**Table of distance to the site's neighbours and change in volume per atom for point defects in crystals that contain tellurium**

This table contains 9 point defects in crystals that contain tellurium. Their distance to the site's neighbours and change in volume per atom were not taken from experiment but calculated with r2SCAN in the unnamed plane-wave code.

| crystal | crystal structure | defect | mean distance to neighbours (Å) | change in volume (%) |
|---|---|---|---|---|
| PdTe2 | CdI2 type | 8.33% I | 2.861 | 2.3 |
| In2GeTe | I-42d | Sb-doped, cell of 32 atoms | 2.835 | 2.2 |
| Cd2TeS | P3m1 | 16.7% Sb, +3% biaxial strain in the (0001) plane | 2.829 | 1.1 |
| ZnCd3Te2Se2 | P3m1 | Ga-doped, cell of 32 atoms | 2.679 | 1.0 |
| ZnTe | wurtzite | Pd-doped, cell of 36 atoms | 2.638 | −0.4 |
| MgZn5Te3S3 | Pm | Li-doped, cell of 24 atoms | 2.554 | −0.8 |
| Hf5Te4 | I4/m | Cl-doped, cell of 27 atoms | 2.806 | −1.5 |
| HgTe | zinc blende | Rh-doped, cell of 32 atoms | 2.563 | −2.0 |
| In2SnTe | I-42d | Zn-doped, cell of 32 atoms | 2.686 | −2.1 |

The largest distance to the site's neighbours in the table is found for PdTe2 with 8.33% I (2.861 Å), the smallest for Li-doped MgZn5Te3S3 (2.554 Å). For most crystals in the table, a larger distance to the site's neighbours is accompanied by a larger change in volume per atom.

An exception to this tendency is Zn-doped In2SnTe: its distance to the site's neighbours is larger than that of Li-doped MgZn5Te3S3 (2.686 Å against 2.554 Å), yet its change in volume per atom is smaller (−2.1 % against −0.8 %). When the table is divided into the 3 crystals that contain zinc and the rest, mean values of the distance to the site's neighbours of 2.624 Å and 2.763 Å are found. Although the distance to the site's neighbours is almost equal for Ga-doped ZnCd3Te2Se2 and Zn-doped In2SnTe, at 2.679 Å and 2.686 Å, the change in volume per atom differs markedly: 1.0 % for Ga-doped ZnCd3Te2Se2 against −2.1 % for Zn-doped In2SnTe.